**Results for crystals that contain palladium: density and volume per atom**

For 10 crystals that contain palladium, the density and volume per atom were calculated with rVV10 using the unnamed code, and the table gives the results. The mean atomic mass is not a calculated result but follows from the formula.

```
crystal     structure  density (g/cm³)  mean atomic mass (u)  volume per atom (Å³)
PdGeS3           C2/m             4.15                    55                  22.0
PdSe2            Pa-3             6.90                    88                  21.2
HfPdS4           P2/m             5.48                    69                  20.9
Nb2PdSe2S4       C2/m             5.11                    64                  20.9
V2Pd3S8         P-3m1             3.76                    52                  23.0
PdSe2        P6_3/mmc             6.69                    88                  21.9
PdSe2          P2_1/c             6.42                    88                  22.8
ZnFe2Pd        P4/mmm             8.58                    71                  13.7
TiPdS4           P2/m             4.04                    47                  19.4
PdS2        CdI2 type             5.17                    57                  18.3
```

The mean atomic mass and the density mostly rise together across the table. Compare PdSe2 (P6_3/mmc) with ZnFe2Pd: the mean atomic mass is 88 u against 71 u, while the density is 6.69 g/cm³ against 8.58 g/cm³, so PdSe2 (P6_3/mmc) has the lower density despite the higher mean atomic mass. Volume per atom explains why PdSe2 (P6_3/mmc) is less dense than ZnFe2Pd. It is 21.9 Å³ for PdSe2 (P6_3/mmc) and 13.7 Å³ for ZnFe2Pd. With density defined as mean atomic mass over volume per atom, this outweighs the heavier atoms of PdSe2 (P6_3/mmc). Averaged over the 6 crystals that contain sulfur, the density is 4.62 g/cm³, against 7.15 g/cm³ for the rest. The highest density in the table belongs to ZnFe2Pd, at 8.58 g/cm³, and the lowest to V2Pd3S8, at 3.76 g/cm³.